## Computed density of states near the Fermi level, distance to the site's neighbours and change in volume per atom of point defects in crystals that contain niobium

The table lists 14 point defects in crystals that contain niobium. For each, it gives the density of states near the Fermi level, distance to the site's neighbours and change in volume per atom. The values were calculated with PBEsol in the unnamed plane-wave code.

| crystal | crystal structure | defect | DOS within 0.4 eV of the Fermi level (states/eV per atom) | mean distance to neighbours (Å) | change in volume (%) |
|---|---|---|---|---|---|
| Nb2AlC | P6_3/mmc | 25% Cd | 0.41 | 3.07 | 2.26 |
| TiNb2MoSi8 | C222 | 6.25% Bi | 0.40 | 2.93 | 4.12 |
| NbSiAs | P4/nmm | Pb-doped, cell of 24 atoms | 0.25 | 2.91 | 2.29 |
| NbAl3 | I4/mmm | 3.7% In | 0.18 | 2.87 | 1.06 |
| TiNbAl6 | C2/m | In-doped, cell of 24 atoms | 0.32 | 2.87 | 1.59 |
| Nb3W | Pmmm | Re-doped, −0.8% biaxial strain in the (100) plane, cell of 32 atoms | 0.89 | 2.76 | −0.54 |
| Ti3NbAl2N2 | P3m1 | Bi-doped, cell of 32 atoms | 0.44 | 2.69 | 3.80 |
| TaNbAsP | Imm2 | Si-doped, cell of 36 atoms | 0.25 | 2.58 | −0.19 |
| Nb2N | P-31m | Bi-doped, cell of 27 atoms | 0.47 | 2.45 | 2.34 |
| Hf3Nb2C5 | R-3m | 16.7% Sc | 0.26 | 2.31 | −0.04 |
| NbMoN2 | P-6m2 | Ti-doped, cell of 36 atoms | 0.39 | 2.15 | −0.44 |
| TaNbN2 | P-6 | 16.7% C | 0.13 | 2.14 | 0.98 |
| Nb2Si3C5 | Imm2 | 10% B | 0.41 | 2.08 | 1.58 |
| NbV3O8 | C2/m | Ta-doped, cell of 48 atoms | 0.51 | 1.98 | 0.08 |

The density of states near the Fermi level was highest for Re-doped Nb3W (0.89 states/eV per atom) and lowest for TaNbN2 with 16.7% C (0.13 states/eV per atom). Knowing the density of states near the Fermi level did not help to predict the distance to the site's neighbours here. The two were not clearly related.